Calculated distance to the site's neighbours, change in volume per atom and density of states near the Fermi level for point defects in crystals that contain oxygen

PBEsol calculations with the unnamed code were performed for 10 point defects in crystals that contain oxygen, and the resulting distance to the site's neighbours, change in volume per atom and density of states near the Fermi level are given in the table.

| crystal | crystal structure | defect | mean distance to neighbours (Å) | change in volume (%) | DOS within 0.4 eV of the Fermi level (states/eV per atom) |
|---|---|---|---|---|---|
| Fe2SeO | Cmmm | Br-doped, cell of 32 atoms | 2.36 | 3.94 | 0.9 |
| BaRuO3 | P6_3mc | 5.56% F | 2.15 | -0.09 | 0.6 |
| LiOsO3 | R-3c | Na-doped, cell of 40 atoms | 2.12 | 1.48 | 0.5 |
| RuO3 | P6_322 | Cl-doped, cell of 24 atoms | 2.30 | 3.86 | 0.5 |
| NbVIr2O8 | Pmmm | N-doped, cell of 24 atoms | 1.94 | 0.09 | 0.5 |
| BaMoO3 | cubic perovskite | La-doped, cell of 40 atoms | 2.77 | -0.39 | 0.4 |
| MgCu2O3 | Pmmn | Li-doped, cell of 48 atoms | 2.04 | -0.77 | 0.3 |
| CaCuO2 | P4/mmm | Ag-doped, cell of 32 atoms | 2.60 | 0.26 | 0.3 |
| ZrHfCO | R3m | N-doped, cell of 28 atoms | 2.30 | -0.14 | 0.3 |
| Ca2CuO3 | Immm | Li-doped, cell of 30 atoms | 1.95 | -0.67 | 0.1 |

A higher density of states near the Fermi level is generally accompanied by a larger change in volume per atom, although the trend is not strict. This tendency is not followed by BaRuO3 with 5.56% F and Na-doped LiOsO3. Although the density of states near the Fermi level of BaRuO3 with 5.56% F is higher (0.6 states/eV per atom against 0.5 states/eV per atom), its change in volume per atom of -0.09 % is smaller than the 1.48 % of Na-doped LiOsO3. The highest density of states near the Fermi level is found for Br-doped Fe2SeO (0.9 states/eV per atom), the lowest for Li-doped Ca2CuO3 (0.1 states/eV per atom).